Computed values for point defects in crystals that contain selenium: distance to the site's neighbours and change in volume per atom

The following table gathers 8 point defects in crystals that contain selenium. For each of them, the distance to the site's neighbours and change in volume per atom were obtained by calculation with r2SCAN in the unnamed plane-wave code.

```
crystal       crystal structure                                                                 defect  mean distance to neighbours (Å)  change in volume (%)
Ge2Sn4Te3Se3                 Pm                                             Bi-doped, cell of 24 atoms                            3.076                  -0.6
Cd2HgTe2Se                 Imm2                                             Sb-doped, cell of 30 atoms                            2.735                  -0.2
InCuSe2                   I-42d                                             Tl-doped, cell of 32 atoms                            2.707                   0.7
Cd6Se5S                      R3                                                               4.17% Ag                            2.614                  -0.4
Se                       P3_121  Cl-doped, −2.25% biaxial strain in the (0001) plane, cell of 27 atoms                            2.582                   1.1
AlCuSiSe4                  Ama2                                             Mg-doped, cell of 42 atoms                            2.541                   1.8
PdSe2                      Pa-3                                             Mn-doped, cell of 24 atoms                            2.415                  -2.9
Cu2ZnSnSe4                  I-4                                             Ir-doped, cell of 40 atoms                            2.405                   0.4
```

The change in volume per atom spans a range from -2.9 % for Mn-doped PdSe2 up to 1.8 % for Mg-doped AlCuSiSe4. Between the change in volume per atom and the distance to the site's neighbours no clear relation can be seen in this table. Averaged over the 3 crystals that contain copper, the change in volume per atom comes to 1.0 %, compared with -0.6 % for the rest.